**Values of net spin moment per atom and band gap for crystals that contain vanadium**

With rSCAN in GPAW, the net spin moment per atom and band gap were calculated for 6 crystals that contain vanadium, and the table collects the results. The crystal structures had been relaxed beforehand with PBE+D3(BJ). The column of mean atomic mass is derived from the formula rather than calculated.

\begin{tabular}{lrrrr}
\hline
crystal & structure & mean atomic mass (u) & net moment per atom (μB) & band gap (eV) \\
\hline
VCl2 & CdI2 type & 40.61 & 1.00 & 2.16 \\
ScVTe2Se2 & P-6m2 & 84.84 & 0.18 & 0.00 \\
VI2 & CdI2 type & 101.58 & 1.00 & 1.88 \\
VWSe4 & P-6m2 & 91.78 & 0.16 & 0.00 \\
VBr2 & CdI2 type & 70.25 & 1.00 & 2.05 \\
NbVSe4 & P-6m2 & 76.62 & 0.15 & 0.00 \\
\hline
\end{tabular}

A mean net spin moment per atom of 0.16 μB holds for the 3 crystals that contain selenium, and one of 1.00 μB for the others. As a tendency, crystals whose net spin moment per atom is larger also have a larger band gap.